### Computed outward shift of the neighbours, defect formation energy and maximum shift of a host atom of some point defects in crystals that contain magnesium

Here we compare 8 point defects in crystals that contain magnesium by their outward shift of the neighbours, defect formation energy and maximum shift of a host atom. The values are not measured but calculated, with MACE-MPA-0 in MACE.

```
crystal   crystal structure                                                                   defect  mean outward shift of neighbours (Å)  defect formation energy (eV)  max. shift of a host atom (Å)
YMgAg                 P-62m                               Mg vacancy (9-fold site), cell of 26 atoms                                 -0.24                         0.822                            0.8
MgZn2O3              Cmc2_1                                      Zn-on-Mg antisite, cell of 24 atoms                                  0.02                         2.366                            0.0
MgCu2           cubic Laves                                      Cu-on-Mg antisite, cell of 24 atoms                                 -0.04                         0.994                            0.1
Mg5Zn2O7               C2/m                      O vacancy (next to 4 Mg and 2 Zn), cell of 55 atoms                                 -0.03                         5.900                            0.4
Li11Mg                P-6m2                                             Mg vacancy, cell of 47 atoms                                 -0.02                         0.734                            0.1
MgTe                 Cmc2_1  Mg vacancy, +1.5% biaxial strain in the (10-10) plane, cell of 31 atoms                                 -0.09                         2.147                            0.1
MgHfO3                  R3c                                              O vacancy, cell of 39 atoms                                  0.08                         7.123                            0.1
MgAlGaO4               Imma                O vacancy (next to 2 Al, 1 Ga and 1 Mg), cell of 27 atoms                                 -0.05                         6.567                            0.7
```

Crystals with a larger outward shift of the neighbours mostly have a smaller maximum shift of a host atom. An exception is the O vacancy in Mg5Zn2O7: its outward shift of the neighbours is larger than that of the Mg vacancy in MgTe (-0.03 Å against -0.09 Å), yet its maximum shift of a host atom is larger (0.4 Å against 0.1 Å). Among the crystals listed, 4 contain oxygen. Their outward shift of the neighbours averages 0.01 Å, compared with -0.10 Å for the others. No crystal in the table exceeds the O vacancy in MgHfO3 in outward shift of the neighbours, which reaches 0.08 Å there, and none falls below the Mg vacancy in YMgAg, at -0.24 Å. The defects are neutral, and their energies refer to atoms exchanged with the pure elements.